The table summarizes the distance to the site's neighbours and change in volume per atom computed for 17 point defects in crystals that contain manganese, using the PBEsol method as implemented in VASP.

<table>
<tr><th>crystal</th><th>crystal structure</th><th>defect</th><th>mean distance to neighbours (Å)</th><th>change in volume (%)</th></tr>
<tr><td>MnPtSb</td><td>P4_2/mmc</td><td>12.5% Cu</td><td>2.923</td><td>-0.65</td></tr>
<tr><td>MnCoSn2</td><td>Heusler</td><td>6.25% Pb</td><td>2.838</td><td>1.27</td></tr>
<tr><td>SrMnSbF</td><td>P4/nmm</td><td>Fe-doped, cell of 32 atoms</td><td>2.790</td><td>-0.80</td></tr>
<tr><td>MnFePt6</td><td>P4/mmm</td><td>4.17% Ag</td><td>2.762</td><td>0.38</td></tr>
<tr><td>MnAl12</td><td>Im-3</td><td>Ni-doped, cell of 26 atoms</td><td>2.683</td><td>-1.92</td></tr>
<tr><td>MnNi</td><td>CsCl type</td><td>12.5% Pt</td><td>2.565</td><td>3.26</td></tr>
<tr><td>MnFe2Ni9</td><td>P4/mmm</td><td>5.56% Au</td><td>2.558</td><td>3.01</td></tr>
<tr><td>MnAl6</td><td>Cmcm</td><td>Co-doped, cell of 28 atoms</td><td>2.535</td><td>-0.57</td></tr>
<tr><td>LaMn2Si2</td><td>I4/mmm</td><td>10% Sb, −1.5% biaxial strain in the (001) plane</td><td>2.506</td><td>1.95</td></tr>
<tr><td>MnFe2Ni5</td><td>Cmmm</td><td>12.5% Al</td><td>2.500</td><td>0.40</td></tr>
<tr><td>MnAlFe2</td><td>Heusler</td><td>W-doped, cell of 32 atoms</td><td>2.459</td><td>1.55</td></tr>
<tr><td>TiMn2</td><td>P6_3/mmc</td><td>12.5% Cr</td><td>2.381</td><td>0.86</td></tr>
<tr><td>ZrMn2SnO6</td><td>R3</td><td>Sb-doped, cell of 40 atoms</td><td>2.171</td><td>0.51</td></tr>
<tr><td>MnCoB4</td><td>Pmm2</td><td>Al-doped, cell of 24 atoms</td><td>2.168</td><td>2.33</td></tr>
<tr><td>KMnF3</td><td>cubic perovskite</td><td>Al-doped, cell of 40 atoms</td><td>1.838</td><td>-0.74</td></tr>
<tr><td>MnFeC2O6</td><td>R-3</td><td>Ga-doped, cell of 40 atoms</td><td>1.767</td><td>2.51</td></tr>
<tr><td>MnInH3</td><td>R3m</td><td>25% Fe</td><td>1.697</td><td>-0.52</td></tr>
</table>

- No clear relation between distance to the site's neighbours and change in volume per atom is apparent in this set.
- For the 3 crystals that contain nickel, the change in volume per atom averages 2.22 %, against 0.44 % for all other entries.
- A close match in distance to the site's neighbours between Co-doped MnAl6 (2.535 Å) and LaMn2Si2 with 10% Sb (2.506 Å) is not reflected in the change in volume per atom, which amounts to -0.57 % and 1.95 %, respectively.
- Among the crystals listed, MnNi with 12.5% Pt exhibits the largest change in volume per atom, at 3.26 %, while Ni-doped MnAl12 exhibits the smallest, at -1.92 %.